### A table of band gaps for crystals that contain selenium

This table holds calculated band gaps for 8 crystals that contain selenium. I ran the calculations in GPAW at the PBE level. The mean atomic mass is listed for reference. It was not computed. It is fixed by the formula.

```
crystal      structure  band gap (eV)  mean atomic mass (u)
CdHgSeS           P222            0.0                106.01
Cd2Sn2TeSe3       Pmmm            0.0                103.34
Cd5TeSe4         I-4m2            0.4                100.55
Cd3HgSe2S2        P3m1            0.3                 94.99
BaLi2SnSe4       P-42c            0.7                 73.23
Zn3CdTeSeS2       Pmm2            0.8                 72.41
YFeNi4Se8        F-43m            0.0                 72.24
NaAgSe            Pnma            0.0                 69.94
```

In this table, knowing the band gap of a crystal tells you little about its mean atomic mass. The two are not clearly linked.